**Crystals that contain bismuth compared by Debye temperature and volume per atom**

None of the numbers in this table were measured. They are the Debye temperature and volume per atom of 7 crystals that contain bismuth, computed with PBEsol in SIESTA.

```
crystal            elastic Debye temperature (K)  volume per atom (Å³)
Al2BiAs (P-4m2)                           261.26                27.572
Sr6BiSbN2 (Fm-3m)                         304.08                27.384
ScBi (rock salt)                          230.09                26.483
Zn2PbBi (Pm)                              171.38                23.131
Pd3Bi2Te2 (R-3m)                          203.36                22.460
Li3Bi (P6_3/mmc)                          257.55                20.949
Ba2YBiO6 (Fm-3m)                          428.52                15.975
```

The Debye temperature ranges from 171.38 K for Zn2PbBi up to 428.52 K for Ba2YBiO6. The volume per atom does not appear to follow the Debye temperature in any clear way for this set of crystals. Al2BiAs and Li3Bi are a near match in Debye temperature (261.26 K and 257.55 K) but not in volume per atom, which is 27.572 Å³ for Al2BiAs and 20.949 Å³ for Li3Bi.